### Computed substitution energy and distance to the site's neighbours for a set of point defects in crystals that contain selenium

For 7 point defects in crystals that contain selenium, the substitution energy and distance to the site's neighbours are given in the following table. The values were obtained from calculations with PBE+D3 in CP2K.

| crystal | crystal structure | defect | substitution energy (eV) | mean distance to neighbours (Å) |
|---|---|---|---|---|
| Cd2SeS | R-3m | Cl-doped, cell of 28 atoms | −0.92 | 2.909 |
| Sn4Te3Se2S3 | Pm | Cl-doped, cell of 24 atoms | −0.88 | 2.885 |
| BiSbTe2Se | R3m | As-doped, cell of 35 atoms | 1.19 | 3.005 |
| Sn2TeSeS2 | P3m1 | Sb-doped, −0.75% biaxial strain in the (0001) plane, cell of 24 atoms | −0.12 | 2.877 |
| Bi4Se3 | R-3m | Sn-doped, cell of 28 atoms | −0.21 | 3.024 |
| Al2Se2BrCl | Pmm2 | O-doped, −1.2% biaxial strain in the (001) plane, cell of 24 atoms | −0.89 | 1.739 |
| Ge2Se3S | P3m1 | P-doped, cell of 24 atoms | 1.26 | 2.445 |

Of all crystals in the table, Sn-doped Bi4Se3 has the largest distance to the site's neighbours, 3.024 Å, while O-doped Al2Se2BrCl has the smallest distance to the site's neighbours, 1.739 Å. No clear relation between substitution energy and distance to the site's neighbours can be seen in this table. The substitution energy of Cl-doped Sn4Te3Se2S3 (−0.88 eV) is close to that of O-doped Al2Se2BrCl (−0.89 eV). Their distance to the site's neighbours, however, differs clearly, with 2.885 Å for Cl-doped Sn4Te3Se2S3 against 1.739 Å for O-doped Al2Se2BrCl. For the 3 crystals that contain tellurium, the distance to the site's neighbours averages 2.922 Å. The remaining crystals average 2.529 Å.